Point defects in crystals that contain sulfur compared by density of states near the Fermi level, distance to the site's neighbours and change in volume per atom

The table lists the density of states near the Fermi level, distance to the site's neighbours and change in volume per atom of 12 point defects in crystals that contain sulfur, all calculated with PBE+D3(BJ) in GPAW 26.7.0.

```
crystal,crystal structure,defect,DOS within 0.4 eV of the Fermi level (states/eV per atom),mean distance to neighbours (Å),change in volume (%)
TiS2,CdI2 type,"P-doped, cell of 27 atoms",0.241,2.437,-1.4
TaWSe2S2,P3m1,"Br-doped, cell of 24 atoms",0.255,2.668,1.5
ZrTiSe2S2,P-3m1,25% P,0.305,2.470,-2.7
TaMoS4,P-6m2,"Sb-doped, cell of 24 atoms",0.308,2.921,1.4
VMoS4,P-6m2,"I-doped, cell of 24 atoms",0.357,2.738,1.9
VMoSeS3,P3m1,"Ga-doped, cell of 24 atoms",0.362,2.515,1.8
NbMoSe3S,P3m1,25% Ta,0.370,2.522,0.1
TaMoSe3S,P3m1,"P-doped, cell of 24 atoms",0.386,2.446,-0.1
Sn2Te2SeS,P3m1,25% Bi,0.398,2.926,1.7
VWTe2S2,P3m1,12.5% Br,0.466,2.601,-1.9
V2SeS3,P3m1,8.33% Br,0.550,2.541,1.7
NbMoSeS3,P3m1,16.7% Cl,0.552,2.552,0.9
```

Among these crystals, P-doped TiS2 has the lowest density of states near the Fermi level, 0.241 states/eV per atom, and NbMoSeS3 with 16.7% Cl the highest, 0.552 states/eV per atom. Knowing the distance to the site's neighbours of one of these crystals tells us little about its density of states near the Fermi level. For NbMoSe3S with 25% Ta and V2SeS3 with 8.33% Br, the distances to the site's neighbours nearly agree at 2.522 Å and 2.541 Å, while the densities of states near the Fermi level, 0.370 states/eV per atom and 0.550 states/eV per atom, are clearly apart.